# Table: change in volume per atom, distance to the site's neighbours, substitution energy and gap between filled and empty levels of phosphorus-doped crystals that contain nitrogen

Below: change in volume per atom, distance to the site's neighbours, substitution energy and gap between filled and empty levels for 14 phosphorus-doped crystals that contain nitrogen, as calculated with r2SCAN in the unnamed code.

```
crystal     crystal structure                     defect  change in volume (%)  mean distance to neighbours (Å)  substitution energy (eV)  gap between filled and empty levels (eV)
Mg3BN3               P6_3/mmc  P-doped, cell of 56 atoms                  3.65                            2.319                     2.543                                     1.076
AlGa3In2N6               P3m1  P-doped, cell of 48 atoms                  2.71                            2.213                     1.843                                     0.781
NiCN2                    Cmcm  P-doped, cell of 32 atoms                  4.11                            1.623                     2.113                                     0.945
InN               zinc blende  P-doped, cell of 32 atoms                  3.22                            2.451                     0.430                                     0.000
ScAlGa4N6                  Cm  P-doped, cell of 36 atoms                  3.52                            2.294                     3.778                                     2.240
ZnGaNO                 Pca2_1  P-doped, cell of 32 atoms                  3.91                            2.231                     1.679                                     1.522
Al3GaIn2N6               P3m1  P-doped, cell of 36 atoms                  3.82                            2.272                     2.701                                     1.532
CdSiN2                 Pna2_1  P-doped, cell of 32 atoms                  4.27                            2.161                     2.243                                     1.421
GaN               zinc blende  P-doped, cell of 54 atoms                  2.45                            2.188                     2.447                                     1.726
Ba3ZnN2O               P4/mmm  P-doped, cell of 28 atoms                  4.17                            2.111                    −0.424                                     0.977
Zn3N2                    Ia-3  P-doped, cell of 40 atoms                  3.42                            2.367                     0.027                                     0.149
Al6C3N2                  R-3m  P-doped, cell of 44 atoms                  2.65                            2.190                     1.595                                     0.000
MgGeN2                 Pna2_1  P-doped, cell of 32 atoms                  4.35                            2.307                     2.149                                     2.698
AlGa7N8                    Cm  P-doped, cell of 48 atoms                  2.68                            2.210                     2.416                                     2.380
```

In this table, knowing the gap between filled and empty levels of a crystal said little about its change in volume per atom. P-doped MgGeN2 came out with the largest change in volume per atom (4.35 %), while P-doped GaN had the smallest change in volume per atom (2.45 %). Each defect was neutral, and its energy referred to exchange of atoms with the pure elements.